This table holds net spin moment per atom and density of states near the Fermi level for 6 crystals of space group P-3m1. The values come from LAK calculations run in VASP. These calculations start from structures that had already been relaxed with r2SCAN.

| crystal | net moment per atom (μB) | DOS within 0.2 eV of the Fermi level (states/eV per atom) |
|---|---|---|
| Cr3NiAs4 | 1.27 | 0.264 |
| Cr3NiSb4 | 1.30 | 0.314 |
| Cr3NiBi4 | 1.35 | 0.401 |
| Cr3NiPb4 | 1.37 | 0.594 |
| Co5Pd | 1.64 | 0.702 |
| K2IrF6 | 0.11 | 0.802 |

The density of states near the Fermi level ranges from 0.264 states/eV per atom for Cr3NiAs4 up to 0.802 states/eV per atom for K2IrF6. Knowing the net spin moment per atom of a crystal in this table tells little about its density of states near the Fermi level. Replacing one element by its heavier group neighbours, as in Cr3NiAs4 0.264 states/eV per atom, Cr3NiSb4 0.314 states/eV per atom, Cr3NiBi4 0.401 states/eV per atom, increases the density of states near the Fermi level each time.